For 15 films that contain oxygen, the table gives the minimum direct gap, ionisation energy and electron affinity as calculated in the unnamed code at the HSE03 level. All structures had been relaxed beforehand with PBEsol.

| crystal | crystal structure | film | minimum direct gap (eV) | ionisation energy (eV) | electron affinity (eV) |
|---|---|---|---|---|---|
| SnO2(010) | Pbca | 9.7 Å | 3.1 | 9.2 | 6.200 |
| Li2NbBiO6(11-20) | R-3 | 7.8 Å | 2.2 | 8.0 | 5.758 |
| SiGeO4(010) | Cmmm | 15.3 Å | 3.9 | 8.7 | 4.885 |
| TiO2(101) | P4_2/mnm | 9.9 Å | 3.5 | 7.6 | 4.183 |
| ScInO3(11-20) | R3c | 8.1 Å | 3.2 | 7.4 | 4.125 |
| YNbO4(100) | P2_1 | 5.1 Å | 4.1 | 7.7 | 3.758 |
| KLaTi2O6(100) | I-42m | 8.2 Å | 3.6 | 7.0 | 3.339 |
| Ta2O5(010) | Cmmm | 6.5 Å | 4.2 | 6.5 | 3.329 |
| ZrSeO(001) | P2_13 | 5.8 Å | 2.5 | 5.7 | 3.162 |
| AlBiO3(11-20) | R-3 | 10.1 Å | 3.7 | 6.6 | 3.012 |
| ScZnGaO4(11-20) | R3m | 6.5 Å | 4.2 | 7.0 | 2.937 |
| ZrTiO4(100) | Pmn2_1 | 3.9 Å | 5.7 | 8.5 | 2.852 |
| TaAlO4(001) | C2/m | 6.1 Å | 5.8 | 7.8 | 1.999 |
| Y2Hf2O7(010) | C2/m | 4.7 Å | 4.3 | 5.9 | 1.681 |
| Y2Si2O7(110) | C2/m | 10.7 Å | 5.6 | 7.3 | 1.677 |

The electron affinity is largest for SnO2(010), at 6.200 eV, and smallest for Y2Si2O7(110), at 1.677 eV. Compared pair by pair, the crystal whose minimum direct gap is larger usually has the smaller electron affinity. The tendency does not hold for SiGeO4(010) and ZrSeO(001). Although SiGeO4(010) has a larger minimum direct gap (3.9 eV against 2.5 eV), its electron affinity of 4.885 eV is larger than the 3.162 eV of ZrSeO(001).